## Selected crystals that contain silicon: calculated bulk modulus and formation energy

For each of 11 crystals that contain silicon, the table gives the bulk modulus and formation energy as calculated with PET-OMAD-S in UPET.

<table>
<tr><th>crystal</th><th>structure</th><th>bulk modulus (GPa)</th><th>formation energy (eV/atom)</th></tr>
<tr><td>SiGe9</td><td>I-4m2</td><td>66.87</td><td>0.0043</td></tr>
<tr><td>Ti2TaNbSi8</td><td>Amm2</td><td>146.03</td><td>-0.5777</td></tr>
<tr><td>Mg4SiGe2SnN8</td><td>P1</td><td>147.45</td><td>-0.7842</td></tr>
<tr><td>La6MgSi</td><td>P4/mmm</td><td>37.92</td><td>-0.2841</td></tr>
<tr><td>Nb5Pt3Si8</td><td>Pm</td><td>176.00</td><td>-0.5570</td></tr>
<tr><td>Si7Ge5</td><td>Pmm2</td><td>78.57</td><td>0.0099</td></tr>
<tr><td>Si2Ge3C</td><td>Cm</td><td>78.51</td><td>0.3586</td></tr>
<tr><td>Zr4Ag4Si3Ge5</td><td>I4mm</td><td>116.79</td><td>-0.4656</td></tr>
<tr><td>Ti2TaNbMo2Si12</td><td>C2</td><td>166.73</td><td>-0.6180</td></tr>
<tr><td>Si7Ge3Sn4</td><td>R3m</td><td>63.21</td><td>0.1162</td></tr>
<tr><td>Mg2ZnSi3N6</td><td>P31m</td><td>163.82</td><td>-0.8555</td></tr>
</table>

The bulk modulus is highest for Nb5Pt3Si8 and lowest for La6MgSi, at 176.00 GPa and 37.92 GPa respectively. A higher formation energy mostly goes with a lower bulk modulus in these crystals.

A deviation: Nb5Pt3Si8 has formation energy -0.5570 eV/atom and bulk modulus 176.00 GPa, while Mg4SiGe2SnN8 has formation energy -0.7842 eV/atom and bulk modulus 147.45 GPa. Although the formation energy of Nb5Pt3Si8 is higher, its bulk modulus is higher. Averaged over the 3 crystals that contain niobium, the bulk modulus is 162.92 GPa. The average over the others is 94.14 GPa.